# Crystals that contain cobalt: calculated net spin moment per atom, mean nearest-neighbour distance and density

Using Quantum ESPRESSO, we computed the net spin moment per atom, mean nearest-neighbour distance and density of 9 crystals that contain cobalt at the PBE level. The results are listed in the table. Volumes calculated with PBE usually exceed measured values by a small margin, and the densities are correspondingly slightly too low.

```
crystal      structure  net moment per atom (μB)  mean nearest-neighbour distance (Å)  density (g/cm³)
CoRhRu2          P-6m2                      0.28                                 2.58             11.5
FeCo2SnB        P4/mmm                      0.32                                 2.10              8.6
Co4S5F3           Imm2                      0.46                                 2.11              4.5
ZnCoNiSn          P4mm                      0.19                                 2.60              9.0
CoRu2Mo          P-6m2                      0.42                                 2.61             10.8
BaCo2SbAsO8         R3                      0.46                                 1.95              5.1
CdCo2O3           C2/m                      0.00                                 2.12              7.2
MnFe3CoNi3       P-4m2                      1.77                                 2.49              8.3
Co2AgIr           P3m1                      0.95                                 2.53             12.7
```

The net spin moment per atom ranges from 0.00 μB for CdCo2O3 to 1.77 μB for MnFe3CoNi3. No systematic correlation between the net spin moment per atom and the mean nearest-neighbour distance is apparent in these data.